A table of crystals that contain potassium with their formation energy, volume per atom and band gap

For 21 crystals that contain potassium, the formation energy, volume per atom and band gap given below were calculated with PBEsol using GPAW 26.7.0.

| crystal | structure | formation energy (eV/atom) | volume per atom (Å³) | band gap (eV) |
|---|---|---|---|---|
| KTlO | C2/m | −0.989 | 22.83 | 1.067 |
| KLiMgTe2 | I-4m2 | −1.001 | 30.03 | 2.153 |
| RbK5I6 | C2/m | −1.644 | 43.71 | 3.868 |
| KInSe2 | I4/mcm | −0.891 | 27.54 | 1.685 |
| KNaNb2Se6 | Pmm2 | −0.719 | 25.81 | 0.000 |
| K6SeC | P-6m2 | 0.271 | 33.87 | 0.000 |
| KCuI3 | P6_3/mmc | −0.772 | 33.36 | 0.000 |
| KBiF4 | R-3m | −2.575 | 16.99 | 4.613 |
| K2ZnPbAs2 | P-6m2 | −0.168 | 30.73 | 0.000 |
| K2CuBiF6 | P4/mmm | −2.153 | 18.12 | 0.000 |
| Rb2KTa3B2O12 | Amm2 | −2.666 | 13.32 | 2.636 |
| KAg2Sb | Heusler | 0.044 | 22.51 | 0.000 |
| K2AgBiSb2 | P-4m2 | −0.222 | 32.81 | 0.000 |
| KAsF6 | R-3 | −2.423 | 14.34 | 5.075 |
| RbKZn2F6 | P4/mmm | −2.542 | 13.57 | 3.658 |
| K2Sn2TeC | P3m1 | 0.248 | 27.40 | 0.000 |
| K4AgAuSb2 | C2/m | −0.434 | 32.66 | 1.006 |
| KLaTe2 | R-3m | −1.444 | 37.50 | 1.519 |
| KCaBi | P4/nmm | −0.714 | 39.68 | 0.964 |
| K3Na3Au6As4 | Cm | −0.383 | 24.96 | 0.273 |
| RbK2Cl3 | Immm | −1.998 | 31.69 | 5.039 |

A higher formation energy tends to go with a smaller band gap in this table. K4AgAuSb2 and K2CuBiF6 go against this tendency: K4AgAuSb2 has the higher formation energy (−0.434 eV/atom against −2.153 eV/atom), yet its band gap, 1.006 eV, is larger than that of K2CuBiF6, 0.000 eV.

A second case of this kind involves K3Na3Au6As4 and KCuI3. Here K3Na3Au6As4 has the higher formation energy (−0.383 eV/atom versus −0.772 eV/atom), and still the band gap of K3Na3Au6As4, 0.273 eV, is larger than that of KCuI3, 0.000 eV. A mean band gap of 3.800 eV holds for the 4 crystals that contain rubidium, against 1.080 eV for the rest.